# Table of band gap, mean nearest-neighbour distance, ionisation energy and electron affinity for films that contain indium

For 8 films that contain indium, the table gives the band gap, mean nearest-neighbour distance, ionisation energy and electron affinity as calculated with PBE using GPAW 26.7.0.

| crystal | crystal structure | film | band gap (eV) | mean nearest-neighbour distance (Å) | ionisation energy (eV) | electron affinity (eV) |
|---|---|---|---|---|---|---|
| NaInI2(010) | – | 12 Å, Na at the surface | 1.42 | 3.204 | 4.256 | 2.83 |
| Ga2InSbAs2(11-20) | P3m1 | 4.3 Å | 1.31 | 2.517 | 5.061 | 3.75 |
| InAs(11-20) | wurtzite | 6.6 Å | 1.07 | 2.656 | 5.207 | 4.14 |
| LiInTe2(11-20) | P3m1 | 6.9 Å | 1.18 | 2.724 | 5.425 | 4.25 |
| In2TeS(100) | Pmn2_1 | 4.3 Å | 1.13 | 2.592 | 5.486 | 4.36 |
| GaInSbAs(100) | Pmm2 | 19.7 Å | 0.18 | 2.634 | 4.550 | 4.37 |
| Al2In3As4P(010) | Cm | 6.3 Å | 0.56 | 2.495 | 5.184 | 4.62 |
| In2S3(0001) | R-3c | 6.0 Å | 1.27 | 2.472 | 5.949 | 4.68 |

Of the crystals listed, NaInI2(010) has the largest mean nearest-neighbour distance, at 3.204 Å, and In2S3(0001) the smallest, at 2.472 Å. Crystals with a larger electron affinity tend to have a smaller mean nearest-neighbour distance, though not in every case. Compared with Ga2InSbAs2(11-20), LiInTe2(11-20) has the larger electron affinity (4.25 eV against 3.75 eV) and still the larger mean nearest-neighbour distance (2.724 Å against 2.517 Å).